# Maximum atomic spin moment and maximum gap near the Fermi level for a set of point defects in crystals that contain oxygen

Using GPAW 26.7.0 and PBEsol, we calculated the maximum atomic spin moment and maximum gap near the Fermi level of 12 point defects in crystals that contain oxygen, and the table that follows lists them for each crystal. The crystal structures used here had been relaxed beforehand with PBE.

| crystal | crystal structure | defect | max. spin moment of an atom (μB) | max. gap near the Fermi level (eV) |
|---|---|---|---|---|
| CO2 | P4_12_12 | C vacancy, cell of 23 atoms | 0.48 | 6.134 |
| Li3PO4 | Pmn2_1 | Mg-doped, cell of 32 atoms | 0.10 | 4.595 |
| LiTaO3 | R3c | 12.5% Hf | 0.06 | 3.543 |
| SiO2 | P1 | As-doped, cell of 24 atoms | 0.33 | 2.912 |
| Al2GaInO6 | R3 | Ga vacancy, cell of 39 atoms | 0.26 | 2.891 |
| LaYNb2O8 | C2 | Nb interstitial, cell of 25 atoms | 0.33 | 2.297 |
| Ca2WMoO8 | C2 | 12.5% N | 0.25 | 2.196 |
| Al3GaO6 | R-3 | Pb-doped, cell of 40 atoms | 0.24 | 2.083 |
| AlGaIn2O6 | R3 | In vacancy (site 2 of 2), cell of 39 atoms | 0.27 | 1.870 |
| MgGa2O4 | spinel | Cu-doped, cell of 28 atoms | 0.60 | 1.690 |
| GaIn3O6 | R3 | Cd-doped, cell of 40 atoms | 0.08 | 0.777 |
| Li2NbBiO6 | R-3 | 16.7% P | 0.27 | 0.393 |

If you compare the maximum atomic spin moment with the maximum gap near the Fermi level, you will not find a consistent pattern in this table. The maximum gap near the Fermi level ranges from 0.393 eV for Li2NbBiO6 with 16.7% P up to 6.134 eV for the C vacancy in CO2.